Table of bulk modulus and Poisson's ratio for crystals that contain indium

This table gives calculated values of the bulk modulus and Poisson's ratio for 14 crystals that contain indium. The calculations were carried out with PET-OMat-S in UPET.

```
crystal             bulk modulus (GPa)  Poisson's ratio
AlGa4InAs3P3 (P1)                64.45             0.25
Al5Ga2InAs6P2 (Pm)               65.52             0.25
YSc2In3N6 (C2)                  163.59             0.26
ZnIn2S4 (Aem2)                   32.76             0.26
Al2InAs2P (I-4m2)                64.43             0.27
Al3In5Sb6As2 (Pm)                43.15             0.28
InAlSb2 (P3m1)                   42.48             0.28
In4SbAsP2 (C2)                   48.24             0.28
ScAl3GaInN6 (Cm)                161.15             0.28
ScAl2InN4 (Pm)                  152.62             0.29
InFeMo (I4mm)                   132.62             0.30
In4CuAu (P4/mmm)                 53.31             0.31
InTlCu2Se2S2 (P-4)               53.34             0.33
AlInAuAs3 (Cm)                   58.69             0.43
```

The bulk modulus ranges from 32.76 GPa for ZnIn2S4 to 163.59 GPa for YSc2In3N6. Knowing the Poisson's ratio of a crystal in this table does not allow a reliable guess at its bulk modulus. The mean bulk modulus is 159.12 GPa among the 3 crystals that contain scandium and 59.91 GPa among those that do not.